## Mean nearest-neighbour distance and density of selected crystals of space group I4mm

The mean nearest-neighbour distance and density of 12 crystals of space group I4mm were determined by PBE calculations in CP2K 2026.2 and are presented below. The mean atomic mass is not a computed quantity but follows directly from the chemical formula. As PBE commonly overestimates volumes by a small amount, the derived densities tend to fall slightly short of measurement.

| crystal | mean atomic mass (u) | mean nearest-neighbour distance (Å) | density (g/cm³) |
|---|---|---|---|
| NbMoO5 | 38.41 | 1.8808 | 3.438 |
| Li2TaNbO6 | 38.37 | 1.9403 | 5.018 |
| Rb2TaNbO6 | 54.08 | 2.0964 | 5.294 |
| YAlInAs3 | 75.91 | 2.7295 | 5.516 |
| Sr3HfSnO7 | 56.00 | 2.1981 | 6.215 |
| LaInPdO4 | 60.59 | 2.1812 | 7.179 |
| BaCaHf2O6 | 63.04 | 2.1742 | 7.287 |
| Zr2NbCN2 | 52.56 | 2.2437 | 7.315 |
| LaIrSi3 | 83.08 | 2.5535 | 7.509 |
| HfTi2CN2 | 52.37 | 2.1222 | 8.206 |
| LaRhPb3 | 172.68 | 2.8443 | 10.030 |
| ZrTaCu | 111.91 | 2.8133 | 10.526 |

Crystals with a larger mean nearest-neighbour distance tend to have a higher density. This tendency is not without exceptions. Although YAlInAs3 has the larger mean nearest-neighbour distance (2.7295 Å against 2.1222 Å for HfTi2CN2), its density of 5.516 g/cm³ is lower than that of HfTi2CN2, 8.206 g/cm³.